# Crystals of three elements: density, formation energy and density of states near the Fermi level

The table collects PBEsol results from VASP for the density, formation energy and density of states near the Fermi level of 14 crystals of three elements.

<table>
<tr><th>crystal</th><th>structure</th><th>density (g/cm³)</th><th>formation energy (eV/atom)</th><th>DOS within 0.2 eV of the Fermi level (states/eV per atom)</th></tr>
<tr><td>ScCrMo2</td><td>P2/m</td><td>7.887</td><td>0.22</td><td>1.071</td></tr>
<tr><td>YNi4Cu</td><td>Cmmm</td><td>8.093</td><td>-0.30</td><td>0.922</td></tr>
<tr><td>W4SN</td><td>I-4m2</td><td>15.887</td><td>0.35</td><td>0.800</td></tr>
<tr><td>NiPb2N2</td><td>I4/mmm</td><td>9.944</td><td>0.57</td><td>0.756</td></tr>
<tr><td>FePdB</td><td>Ima2</td><td>9.304</td><td>-0.11</td><td>0.674</td></tr>
<tr><td>V3W2C5</td><td>I-4m2</td><td>8.182</td><td>0.28</td><td>0.643</td></tr>
<tr><td>InCo2Sb</td><td>P2_1</td><td>9.737</td><td>0.06</td><td>0.603</td></tr>
<tr><td>Mg2AuSn</td><td>F-43m</td><td>7.420</td><td>-0.16</td><td>0.493</td></tr>
<tr><td>NbIr6Mo</td><td>P-6m2</td><td>19.311</td><td>-0.50</td><td>0.468</td></tr>
<tr><td>TaW2B6</td><td>P6/mmm</td><td>12.832</td><td>-0.31</td><td>0.446</td></tr>
<tr><td>MnWC2</td><td>Amm2</td><td>12.165</td><td>0.56</td><td>0.441</td></tr>
<tr><td>Hf2MoN3</td><td>P-3m1</td><td>12.635</td><td>-1.43</td><td>0.438</td></tr>
<tr><td>InSbSe3</td><td>R3m</td><td>6.482</td><td>-0.04</td><td>0.415</td></tr>
<tr><td>ZnCuN</td><td>half-Heusler</td><td>7.355</td><td>0.45</td><td>0.152</td></tr>
</table>

We find no clear connection between the formation energy and the density of these crystals. For the 3 crystals that contain molybdenum, we find a mean formation energy of -0.57 eV/atom. The remaining crystals average 0.12 eV/atom.